### The shear modulus and transverse speed of sound of crystals that contain molybdenum compared

For this exercise we take 8 crystals that contain molybdenum and tabulate their shear modulus and transverse speed of sound, values that were calculated with PET-OMat-S using UPET.

```
crystal        structure  shear modulus (GPa)  transverse speed of sound (km/s)
NiPtMo              Imm2               103.42                              2.73
W2MoSi6             Immm               159.76                              4.32
HfMo2N3            P-3m1                97.84                              3.02
CrAlMo4N6             R3               163.10                              4.55
W2MoO9              Cmmm               107.46                              4.45
AlNi2Cu2IrMo2       Pmmm                67.54                              2.56
AlCo6Mo           P4/mmm                96.77                              3.33
Zr2TiMoN4           P3m1               131.23                              4.31
```

As a rule, though not without exceptions, a higher transverse speed of sound goes together with a higher shear modulus in this table. A case that runs against it is AlCo6Mo, whose transverse speed of sound of 3.33 km/s exceeds the 2.73 km/s of NiPtMo, while its shear modulus of 96.77 GPa is lower than the value for NiPtMo, 103.42 GPa. The transverse speed of sound is highest for CrAlMo4N6, at 4.55 km/s, and lowest for AlNi2Cu2IrMo2, at 2.56 km/s.